For 8 crystals of four elements, the density of states near the Fermi level and degree of spin polarisation near the Fermi level were calculated with SCAN, using VASP. The values are collected below. These values rest on structures relaxed earlier with PBEsol. Unlike the other columns, the mean atomic mass comes from the formula, not from the calculations.

```
crystal,DOS within 0.2 eV of the Fermi level (states/eV per atom),degree of spin polarisation (%),mean atomic mass (u)
MnFeNiPt (Pmmm),0.817,49,91.14
Fe5Co2Pd2Pt (Amm2),0.665,62,80.50
Sr2IrS2O2 (I4/mmm),0.437,64,66.23
Sr2HgOsO6 (Fm-3m),0.444,100,66.21
La2HfCoO6 (P4/mmm),0.097,59,61.12
La2AlFeO6 (Fm-3m),0.470,100,45.66
SrCaRu2O6 (Amm2),0.310,72,42.58
K2AgRuF6 (Fm-3m),0.758,100,40.11
```

Sorting by degree of spin polarisation near the Fermi level roughly sorts by mean atomic mass as well, but in the opposite direction. One case against the tendency: Sr2IrS2O2 has a degree of spin polarisation near the Fermi level of 64 % and La2HfCoO6 one of 59 %, but the mean atomic mass of Sr2IrS2O2 (66.23 u) is higher than that of La2HfCoO6 (61.12 u). A further case is Sr2HgOsO6 compared with SrCaRu2O6. Although Sr2HgOsO6 has the higher degree of spin polarisation near the Fermi level of the two, at 100 % against 72 %, it shows the higher mean atomic mass, 66.21 u against 42.58 u.